The table below lists the maximum gap near the Fermi level and defect formation energy of 17 fluorine interstitials, all calculated with PBE in GPAW.

| crystal | crystal structure | defect | max. gap near the Fermi level (eV) | defect formation energy (eV) |
|---|---|---|---|---|
| PbSe | rock salt | F interstitial, cell of 33 atoms | 0.444 | -1.7 |
| ZnTe | zinc blende | F interstitial, cell of 33 atoms | 1.147 | -1.6 |
| SiC | P6_3mc | F interstitial, cell of 33 atoms | 2.115 | 2.3 |
| SiGeO4 | C222_1 | F interstitial, cell of 25 atoms | 3.514 | 0.4 |
| AlF3 | R-3c | F interstitial, cell of 33 atoms | 6.729 | 6.5 |
| AlIn2P3 | P3m1 | F interstitial, cell of 25 atoms | 1.098 | -2.3 |
| Ge | P4_32_12 | F interstitial, cell of 25 atoms | 0.334 | -2.0 |
| AlInO3 | R3c | F interstitial, cell of 41 atoms | 2.187 | 2.2 |
| InCl | Cmcm | F interstitial, cell of 25 atoms | 1.560 | -2.1 |
| KAuF4 | I4/mcm | F interstitial, cell of 25 atoms | 1.232 | 0.5 |
| InP | zinc blende | F interstitial, cell of 33 atoms | 0.506 | -1.8 |
| Cd2HgSeS2 | P3m1 | F interstitial, cell of 25 atoms | 0.338 | -1.3 |
| WO3 | ReO3 type | F interstitial, cell of 33 atoms | 0.559 | 1.2 |
| Si | diamond | F interstitial, cell of 33 atoms | 0.436 | -1.3 |
| AlGa5As6 | Cm | F interstitial, cell of 37 atoms | 0.382 | -2.1 |
| Ge3N4 | P6_3/m | F interstitial, cell of 29 atoms | 1.699 | -0.6 |
| SiO2 | P4_2/mnm | F interstitial, cell of 25 atoms | 3.413 | 5.5 |

A higher defect formation energy mostly comes with a larger maximum gap near the Fermi level in this table, though not in every case. Exceptions exist. For the F interstitial in Cd2HgSeS2, the defect formation energy is -1.3 eV and the maximum gap near the Fermi level 0.338 eV, for the F interstitial in AlIn2P3 they are -2.3 eV and 1.098 eV, so the defect formation energy of the F interstitial in Cd2HgSeS2 is higher while its maximum gap near the Fermi level is smaller.

All defects are neutral, and their energies refer to atoms exchanged with the pure elements.